The table below lists the elastic constants C11 of 10 crystals that contain phosphorus, calculated with PET-OMAD-S in UPET. As a quantity determined by the formula, the mean atomic mass is not among the calculated results.

```
crystal    structure  mean atomic mass (u)  C11 (GPa)
CuPN2          I-42d                  30.6        300
Li2CuP      P6_3/mmc                  27.1        177
NaHgP         P6_3mc                  84.9        100
Ga2InAsP2       P4mm                  65.2        134
SrAl2P2     P6_3/mmc                  40.7        128
Al2AsP         F-43m                  40.0        110
AlIn3Sb3P       P3m1                  96.0         77
CdGeP2         I-42d                  61.7        105
Mg2CdPCl3     P4/mmm                  42.6        103
Ga4PN3         P-43m                  44.0        212
```

Values of the elastic constant C11 extend from 300 GPa in the case of CuPN2 to 77 GPa in the case of AlIn3Sb3P. There is a general tendency for the mean atomic mass to be lower when the elastic constant C11 is higher. Against this tendency, the mean atomic mass of Ga2InAsP2 is higher than that of Mg2CdPCl3, 65.2 u as opposed to 42.6 u, even though Ga2InAsP2 has the higher elastic constant C11 of the two (134 GPa as opposed to 103 GPa).